This table records the minimum direct gap, ionisation energy and electron affinity obtained for 6 films that contain calcium. All values were calculated with PBE in ABINIT.

```
crystal         crystal structure                     film  minimum direct gap (eV)  ionisation energy (eV)  electron affinity (eV)
CaH2(010)                    Pnma                    3.6 Å                    3.678                   5.452                    1.90
CaHCl(11-20)             P6_3/mmc                    5.8 Å                    2.938                   4.576                    1.74
KCaCO3F(11-20)              P-6m2                    5.2 Å                    3.856                   5.596                    1.74
CaMgF4(010)                  Cmmm                   14.3 Å                    5.867                   8.266                    2.48
CaMgS2(001)                     –  10 Å, Ca at the surface                    2.605                   4.574                    1.97
CaSc2CO2(100)              I4/mmm                    3.9 Å                    0.534                   2.386                    1.85
```

At 5.867 eV, CaMgF4(010) showed the largest minimum direct gap of the table. CaSc2CO2(100) showed the smallest minimum direct gap, at 0.534 eV. Without exception, the crystals stood in the same order by minimum direct gap as by ionisation energy.